The Fermi velocity and volume per atom of 15 crystals of two elements, calculated at the WC level with GPAW, are listed in the table. The mean atomic mass is not a calculated result but follows directly from the chemical formula.

<table>
<tr><th>crystal</th><th>structure</th><th>mean Fermi velocity (×10⁵ m/s)</th><th>volume per atom (Å³)</th><th>mean atomic mass (u)</th></tr>
<tr><td>PtRu</td><td>P4/nmm</td><td>5.31</td><td>14.275</td><td>148.1</td></tr>
<tr><td>RuW</td><td>P4/mmm</td><td>6.09</td><td>14.632</td><td>142.5</td></tr>
<tr><td>CdTe</td><td>rock salt</td><td>5.90</td><td>26.864</td><td>120.0</td></tr>
<tr><td>Cu2Pt</td><td>CdI2 type</td><td>8.13</td><td>12.949</td><td>107.4</td></tr>
<tr><td>TaN</td><td>NiAs type</td><td>4.32</td><td>10.502</td><td>97.5</td></tr>
<tr><td>CdSe</td><td>rock salt</td><td>4.23</td><td>22.285</td><td>95.7</td></tr>
<tr><td>Cu3Ru</td><td>Pmmm</td><td>4.15</td><td>12.138</td><td>72.9</td></tr>
<tr><td>MgAg</td><td>CsCl type</td><td>12.67</td><td>17.752</td><td>66.1</td></tr>
<tr><td>LiSb</td><td>P4/mmm</td><td>13.12</td><td>21.205</td><td>64.4</td></tr>
<tr><td>LuH2</td><td>fluorite</td><td>7.22</td><td>10.149</td><td>59.0</td></tr>
<tr><td>GeC</td><td>NiAs type</td><td>6.73</td><td>10.544</td><td>42.3</td></tr>
<tr><td>MgSc</td><td>CsCl type</td><td>3.05</td><td>22.560</td><td>34.6</td></tr>
<tr><td>CoH</td><td>rock salt</td><td>3.54</td><td>6.157</td><td>30.0</td></tr>
<tr><td>BP</td><td>rock salt</td><td>10.94</td><td>9.956</td><td>20.9</td></tr>
<tr><td>BP</td><td>NiAs type</td><td>10.47</td><td>10.199</td><td>20.9</td></tr>
</table>

No clear relation between Fermi velocity and mean atomic mass is apparent in this set. The highest Fermi velocity is found for LiSb (13.12 ×10⁵ m/s), the lowest for MgSc (3.05 ×10⁵ m/s).